For 16 crystals of space group Pc, the minimum optical phonon frequency, maximum zone-centre phonon frequency without LO shift and mean nearest-neighbour distance were calculated with PET-OMat-S using UPET, and the results are given below.

| crystal | min. optical phonon at Γ (cm⁻¹) | max. phonon at Γ, no LO shift (cm⁻¹) | mean nearest-neighbour distance (Å) |
|---|---|---|---|
| CsRbBr8 | 14.8 | 224.28 | 2.7587 |
| Li2AlGaTe4 | 38.5 | 326.57 | 2.6828 |
| Nb4Bi2SbAs | 46.0 | 246.69 | 2.7284 |
| Nb4SbAsN2 | 63.1 | 650.20 | 2.2770 |
| HfTiS4 | 77.6 | 373.54 | 2.4502 |
| TaNbSbAs | 79.4 | 282.64 | 2.6854 |
| HfVS4 | 81.2 | 365.47 | 2.4182 |
| ZrWO4 | 93.0 | 729.61 | 2.1069 |
| HfWO4 | 104.0 | 754.88 | 2.0553 |
| Zn2GeSnN4 | 106.2 | 682.76 | 1.9688 |
| Mg2GeSnN4 | 121.1 | 691.12 | 1.9845 |
| HfNbO4 | 123.9 | 684.64 | 2.0916 |
| ZrTiO4 | 124.5 | 748.04 | 1.9261 |
| ZrSnO4 | 130.6 | 716.62 | 2.0535 |
| ZrVO4 | 133.9 | 701.92 | 1.9366 |
| Mg2SiGeN4 | 171.1 | 853.59 | 1.8542 |

At the upper end of the range of minimum optical phonon frequency lies Mg2SiGeN4 with 171.1 cm⁻¹. At the lower end lies CsRbBr8 with 14.8 cm⁻¹. The minimum optical phonon frequency and the mean nearest-neighbour distance largely run in opposite directions: the larger the mean nearest-neighbour distance, the lower the minimum optical phonon frequency in most cases.

Against this tendency, the minimum optical phonon frequency of TaNbSbAs (79.4 cm⁻¹) is higher than that of Nb4SbAsN2 (63.1 cm⁻¹), even though the mean nearest-neighbour distance of TaNbSbAs (2.6854 Å) is larger than that of Nb4SbAsN2 (2.2770 Å). Averaged over the 3 crystals that contain germanium, the minimum optical phonon frequency is 132.8 cm⁻¹. For the other crystals the average is 85.4 cm⁻¹.